Below are 8 sheets that contain sulfur. The minimum direct gap, electron affinity and ionisation energy in the table come from TPSS calculations run in VASP. These runs start from structures that had already been relaxed with PBE+D3(BJ).

```
crystal          form  minimum direct gap (eV)  electron affinity (eV)  ionisation energy (eV)
SnS2     single layer                    1.943                     5.2                    6.83
ZrSnS4       2 layers                    1.016                     6.4                    6.63
ZrHf2S6      2 layers                    1.278                     5.3                    6.42
SnSeS    single layer                    1.167                     5.2                    6.20
WMoS4    single layer                    1.814                     4.0                    5.85
In2SeS       2 layers                    1.392                     4.5                    5.82
MoS2         2 layers                    1.761                     4.2                    5.45
WSeS     single layer                    1.707                     3.7                    5.39
```

SnS2 has the highest ionisation energy in the table at 6.83 eV, and WSeS the lowest ionisation energy at 5.39 eV. There is a tendency for the electron affinity to be larger where the ionisation energy is higher.

SnS2 and ZrHf2S6 go against this: the ionisation energy of SnS2 is higher (6.83 eV against 6.42 eV), yet its electron affinity is smaller (5.2 eV against 5.3 eV). Of these crystals, 3 contain tin. Their mean ionisation energy is 6.55 eV, while the others have a mean of 5.79 eV.